What follows is a table of 6 films with (111) faces together with their density of states near the Fermi level and work function, each value calculated with r2SCAN in VASP. A prior relaxation with PBE provided the crystal structures on which these calculations are based.

```
crystal,crystal structure,film,DOS within 0.2 eV of the Fermi level (states/eV per atom),work function (eV)
PdSe2(111),Pa-3,3.6 Å,0.98,5.3
AlCu(111),–,"8 Å, Al at the surface",0.29,4.0
ScPt3(111),Cu3Au type,9.2 Å,0.91,4.9
Mg4Hg2Sn3(111),–,"12 Å, Hg at the surface",0.13,4.1
K(111),bcc,12.1 Å,0.72,2.2
Fe3Pt(111),–,"9 Å, Fe at the surface",1.16,4.9
```

Looking at the work function column, PdSe2(111) stands at the top with 5.3 eV, whereas K(111), at 2.2 eV, has the smallest work function of the table. For most pairs of crystals in the table, the one whose work function is larger also has the higher density of states near the Fermi level. A counterexample appears with Mg4Hg2Sn3(111) and K(111): with 4.1 eV against 2.2 eV, Mg4Hg2Sn3(111) has the larger work function, and still its density of states near the Fermi level is lower, at 0.13 states/eV per atom compared with 0.72 states/eV per atom.